Calculated longitudinal speed of sound, bulk modulus and transverse speed of sound of crystals of four elements

For 11 crystals of four elements, the longitudinal speed of sound, bulk modulus and transverse speed of sound were calculated with SevenNet-l3i5 using SevenNet. The results are given in the table below.

```
crystal             longitudinal speed of sound (km/s)  bulk modulus (GPa)  transverse speed of sound (km/s)
Mg2TiSiO6 (Cm)                                   6.977                  91                             3.943
Li4AlGa3O8 (P1)                                  6.331                  85                             3.567
Y6AlGaC2 (Fm-3m)                                 5.464                  81                             3.060
Al3NiRhRu (P4mm)                                 6.137                 198                             2.766
NaSr2AuO4 (P4/mmm)                               4.500                  72                             2.529
ZrNb2Pb3O9 (Pm)                                  4.742                 115                             2.474
LaLuTa2O8 (P2)                                   4.308                 102                             2.184
FeCoAuPd (Pmmm)                                  4.624                 187                             2.127
BaCoCuAs2 (I-4m2)                                3.525                  58                             1.646
NiCuPd2Sn4 (C2/m)                                3.617                  92                             1.359
Hf2NiPt5Si8 (Pm)                                 4.159                 159                             1.302
```

A tendency was seen for the longitudinal speed of sound to be higher in crystals with a higher transverse speed of sound. An exception was BaCoCuAs2, whose transverse speed of sound of 1.646 km/s exceeded the 1.302 km/s of Hf2NiPt5Si8, while its longitudinal speed of sound of 3.525 km/s was lower than the 4.159 km/s of Hf2NiPt5Si8. The longitudinal speed of sound ranged from 3.525 km/s for BaCoCuAs2 to 6.977 km/s for Mg2TiSiO6. Averaged over the 3 crystals that contain aluminium, the longitudinal speed of sound was 5.977 km/s, whereas the average over the rest was 4.556 km/s.